### Crystals of three elements: calculated bulk modulus, mean nearest-neighbour distance and transverse speed of sound

We compute the bulk modulus, mean nearest-neighbour distance and transverse speed of sound of 12 crystals of three elements with PET-MAD-S 1.6, using UPET 0.3.1, and collect the results in the table below. We derive the mean atomic mass from each formula, independently of the calculations.

```
crystal    structure  bulk modulus (GPa)  mean nearest-neighbour distance (Å)  mean atomic mass (u)  transverse speed of sound (km/s)
Na2HF         P4/mmm                  34                               2.3228                 16.50                              3.61
BaAlPb         P-6m2                  36                               3.0951                123.84                              2.00
CaWS4         I4_1/a                  44                               2.3248                 58.69                              2.04
ZnSnTe2       P4/mmm                  47                               3.0301                109.82                              2.05
In4SbAs3       P-43m                  52                               2.6761                100.73                              2.01
YAlIn2        P4/mmm                  61                               3.1532                 86.38                              2.45
Si9GeSn6         R3m                  62                               2.4594                 64.85                              2.77
Sc8Te3Se5       Imm2                  78                               2.7523                 71.08                              2.75
InCuAg2         Pmm2                  92                               2.8300                 98.53                              1.71
Ti2AlPt         P3m1                 129                               2.6934                 79.45                              1.90
Sc5InN6           Cm                 154                               2.1408                 35.30                              3.95
GaCuO2          R-3m                 168                               1.8869                 41.32                              3.29
```

The mean atomic mass and the transverse speed of sound run in opposite directions: where the mean atomic mass is higher, the transverse speed of sound is usually lower. ZnSnTe2 and Ti2AlPt illustrate a departure: the mean atomic mass is 109.82 u for ZnSnTe2 and 79.45 u for Ti2AlPt, but the transverse speed of sound of ZnSnTe2 (2.05 km/s) is higher than that of Ti2AlPt (1.90 km/s). Another exception involves InCuAg2 and BaAlPb. Here BaAlPb shows the higher mean atomic mass, 123.84 u against 98.53 u, and nevertheless a higher transverse speed of sound, 2.00 km/s against 1.71 km/s for InCuAg2.